## Table of calculated maximum atomic spin moment and maximum gap near the Fermi level: point defects in crystals that contain oxygen

This table gives calculated values, not measured ones: the maximum atomic spin moment and maximum gap near the Fermi level of 12 point defects in crystals that contain oxygen, obtained with mBEEF in VASP. All calculations use structures relaxed beforehand with r2SCAN.

```
crystal   crystal structure                                   defect  max. spin moment of an atom (μB)  max. gap near the Fermi level (eV)
LuScB2O6                R-3             Lu vacancy, cell of 39 atoms                               0.3                                 4.5
ZrO2                 P2_1/c               Ca-doped, cell of 24 atoms                               0.6                                 3.4
ZnGeO3                 Pnma               Ga-doped, cell of 40 atoms                               0.1                                 2.7
Mg2VO3                 Immm                S-doped, cell of 36 atoms                               2.6                                 2.2
HfWO5                    Cc               Ta-doped, cell of 28 atoms                               0.6                                 2.2
BaO2                 I4/mmm  far pair of B dopants, cell of 24 atoms                               0.1                                 2.1
TiNiO3                  R-3               Nb-doped, cell of 40 atoms                               1.6                                 2.0
In2Ge2O7              Fd-3m               Ga-doped, cell of 44 atoms                               0.1                                 1.9
ZnO               rock salt             Zn vacancy, cell of 31 atoms                               0.1                                 1.7
CdSnO3                 Pnma               Ga-doped, cell of 40 atoms                               0.1                                 1.6
Ta2O5                  C2/c                                 12.5% Ir                               1.1                                 1.6
MgNiO3                  R-3         H interstitial, cell of 41 atoms                               0.8                                 1.0
```

Of all entries, the Lu vacancy in LuScB2O6 reaches the largest maximum gap near the Fermi level (4.5 eV), while the H interstitial in MgNiO3 shows the smallest (1.0 eV). In this table, the maximum atomic spin moment and the maximum gap near the Fermi level show no clear relation.